## Lattice parameter a, formation energy and density for a set of crystals of the Cu3Au type that contain titanium

The table covers 6 crystals of the Cu3Au type that contain titanium. Their lattice parameter a, formation energy and density were not measured but calculated, using r2SCAN+rVV10 as implemented in VASP. Unlike the other columns, the mean atomic mass came directly from the formula of each crystal.

```json
[
  {"crystal": "MgTi3", "mean atomic mass (u)": 41.98, "a (Å)": 4.1425, "formation energy (eV/atom)": 0.17, "density (g/cm³)": 3.92},
  {"crystal": "Ti3Cu", "mean atomic mass (u)": 51.79, "a (Å)": 3.9502, "formation energy (eV/atom)": 0.04, "density (g/cm³)": 5.58},
  {"crystal": "Ti3Ag", "mean atomic mass (u)": 62.87, "a (Å)": 4.0672, "formation energy (eV/atom)": 0.11, "density (g/cm³)": 6.21},
  {"crystal": "Ti3Au", "mean atomic mass (u)": 85.14, "a (Å)": 4.0436, "formation energy (eV/atom)": -0.27, "density (g/cm³)": 8.55},
  {"crystal": "TiPd3", "mean atomic mass (u)": 91.78, "a (Å)": 3.8852, "formation energy (eV/atom)": -0.67, "density (g/cm³)": 10.39},
  {"crystal": "TiPt3", "mean atomic mass (u)": 158.28, "a (Å)": 3.9152, "formation energy (eV/atom)": -0.92, "density (g/cm³)": 17.52}
]
```

The lattice parameter a ranged from 3.8852 Å for TiPd3 to 4.1425 Å for MgTi3. A higher formation energy tended to go with a larger lattice parameter a in this table. Ti3Cu and Ti3Au did not fit this. The formation energy of Ti3Cu was higher (0.04 eV/atom against -0.27 eV/atom), but its lattice parameter a, 3.9502 Å, was smaller than the 4.0436 Å of Ti3Au.